## Calculated band gap and ionisation energy for films that contain arsenic

Here are the band gap and ionisation energy for 15 films that contain arsenic. All values were calculated with PBE, using GPAW.

```
crystal            crystal structure                    film  band gap (eV)  ionisation energy (eV)
ScAsO4(110)                 I4_1/amd                   9.7 Å           3.21                     7.9
Al4As3F3(010)                     Cm                   4.0 Å           2.35                     5.9
Al2AsP(11-20)                    R3m                   7.9 Å           1.28                     5.5
AlGa2As3(010)                   Imm2                   6.1 Å           0.38                     5.2
Al5B5As2N8(11-20)                  –  7 Å, As at the surface           1.43                     5.2
Al3Ga2Sb3As2(010)                 Cm                   4.3 Å           1.50                     5.2
AlIn2AsP2(010)                  Imm2                  12.4 Å           1.21                     5.2
AlIn2SbAs2(100)                 Imm2                   4.4 Å           1.30                     5.1
AlInSbAs(11-20)                  R3m                   8.8 Å           0.94                     4.9
In3Sb2As(100)                   Imm2                   4.6 Å           1.16                     4.9
CaZn2As2(10-11)                P-3m1                   6.4 Å           0.92                     4.7
Al3As2N(100)                   I-4m2                   7.5 Å           0.47                     4.7
Ga5Sb4As(100)                   Imm2                   8.7 Å           0.64                     4.6
Tl2Ag2AsCl(100)               Pmn2_1                   6.9 Å           0.85                     4.5
NaAlAsI(110)                    Fmmm                   5.9 Å           0.71                     4.4
```

Crystals with a higher ionisation energy mostly have a larger band gap as well. This does not hold for AlGa2As3(010) and CaZn2As2(10-11). Although AlGa2As3(010) has a higher ionisation energy, 5.2 eV against 4.7 eV, its band gap of 0.38 eV is smaller than the 0.92 eV of CaZn2As2(10-11). ScAsO4(110) has the highest ionisation energy in the table, 7.9 eV, and NaAlAsI(110) the lowest, 4.4 eV.